### Density of states near the Fermi level and defect formation energy of point defects in crystals that contain platinum

The density of states near the Fermi level and defect formation energy of 10 point defects in crystals that contain platinum are tabulated below. I obtained them from calculations with PBEsol, carried out in CP2K.

| crystal | crystal structure | defect | DOS within 0.4 eV of the Fermi level (states/eV per atom) | defect formation energy (eV) |
|---|---|---|---|---|
| CuPtSn2 | P-6m2 | Sn vacancy (next to 6 Pt), cell of 31 atoms | 0.40 | 2.77 |
| NiPtTe2 | R3m | Ni-on-Te antisite (next to 3 Ni), cell of 28 atoms | 0.57 | 2.59 |
| Nb3Pt | Pm-3n | Nb-on-Pt antisite, cell of 32 atoms | 0.97 | 2.14 |
| PtTe2 | CdI2 type | Pt interstitial, cell of 28 atoms | 0.43 | 1.55 |
| GaInPt | half-Heusler | Pt vacancy, cell of 23 atoms | 0.45 | 1.46 |
| Pt2Si | Fmmm | Si vacancy, +1.2% biaxial strain in the (110) plane, cell of 23 atoms | 0.32 | 1.12 |
| Ga7Pt3 | Im-3m | Pt interstitial, cell of 41 atoms | 0.26 | 0.62 |
| PtIrMo6 | Pm-3 | Mo-on-Ir antisite, cell of 32 atoms | 0.97 | 0.59 |
| PdPt3Si3Ge | Pm | Pt-on-Pd antisite, cell of 32 atoms | 0.25 | −0.18 |
| PtMoO4 | Cmmm | Mo-on-Pt antisite, cell of 24 atoms | 0.48 | −3.38 |

Knowing the density of states near the Fermi level of a crystal in this set tells me little about its defect formation energy. The defect formation energy ranges from −3.38 eV for the Mo-on-Pt antisite in PtMoO4 to 2.77 eV for the Sn vacancy in CuPtSn2.